This page collects calculated values of Debye temperature, minimum optical phonon frequency and density for 8 crystals of space group P-4m2. All calculations were carried out in VASP with PBE.

```
crystal     elastic Debye temperature (K)  min. optical phonon at Γ (cm⁻¹)  density (g/cm³)
In2PN                              309.54                             85.0              5.5
GaInN2                             463.08                            143.4              6.4
Ga2SbP                             309.39                             65.5              4.8
TiAlN2                             697.38                            250.6              3.7
TaSiC2                             409.30                            192.4              7.7
HgCdSe2                            158.00                             27.7              6.4
AlBAs2                             475.22                            122.2              4.2
AlGaIn2Sb4                         218.27                             40.2              5.1
```

In general, the Debye temperature rises with the minimum optical phonon frequency, though not in every case. TaSiC2 and AlBAs2 run counter to this tendency. TaSiC2 has the higher minimum optical phonon frequency of the two, 192.4 cm⁻¹ against 122.2 cm⁻¹, but a lower Debye temperature, 409.30 K against 475.22 K.